### Table of surface energy and mean nearest-neighbour distance for films with (100) faces that contain silver

Below are 9 films with (100) faces that contain silver with their surface energy and mean nearest-neighbour distance. All values were calculated with PBEsol using VASP.

| crystal | crystal structure | film | surface energy (J/m²) | mean nearest-neighbour distance (Å) |
|---|---|---|---|---|
| AgAuS(100) | Cmcm | 4.5 Å | 0.2 | 2.325 |
| YAgTe2(100) | P-42_1m | 3.5 Å | 0.6 | 2.722 |
| Al3Cu2Ag(100) | C2 | 9.1 Å | 0.7 | 2.600 |
| BaAg2As2(100) | I4/mmm | 4.5 Å | 0.7 | 2.738 |
| CuAg2Sn(100) | Pmmn | 9.2 Å | 0.8 | 2.784 |
| AlAg3(100) | I4/mmm | 6.0 Å | 1.2 | 2.775 |
| CoCuAg2(100) | Ama2 | 6.5 Å | 1.3 | 2.517 |
| Zn2AgBO4(100) | I-42m | 9.5 Å | 1.4 | 1.695 |
| CuAgRu(100) | I4mm | 3.9 Å | 1.8 | 2.476 |

The largest mean nearest-neighbour distance in the table belongs to CuAg2Sn(100), at 2.784 Å, and the smallest mean nearest-neighbour distance belongs to Zn2AgBO4(100), at 1.695 Å. The surface energy doesn't follow the mean nearest-neighbour distance in any obvious pattern across this table.